## Crystals of space group P-43m: computed lattice parameter a and density

We calculated the lattice parameter a and density of 10 crystals of space group P-43m. The method was Stillinger-Weber, and the program was LAMMPS 22 Jul 2025. The results are in the table. The mean atomic mass in the table followed directly from each formula.

```
crystal   mean atomic mass (u)   a (Å)  density (g/cm³)
ZnHg3Se4                 122.9  5.9803             7.63
CdHg3Se4                 128.8  6.0755             7.63
CdHg3Te4                 153.1  6.4645             7.53
ZnHg3S4                   99.4  5.7497             6.95
Cd3HgTe4                 131.0  6.4735             6.42
Zn3HgSe4                  89.1  5.7676             6.17
Zn3CdTe4                 102.4  6.1925             5.73
ZnCd3Se4                  89.8  5.9550             5.65
Zn4Te3S                   84.5  5.9314             5.38
Zn4Se3S                   66.3  5.6115             4.99
```

Mean atomic mass and lattice parameter a tended to rise together. A higher mean atomic mass usually came with a larger lattice parameter a. An exception appeared with ZnHg3S4. Its mean atomic mass of 99.4 u exceeded the 84.5 u of Zn4Te3S. Its lattice parameter a of 5.7497 Å was nonetheless smaller than that of Zn4Te3S, which was 5.9314 Å.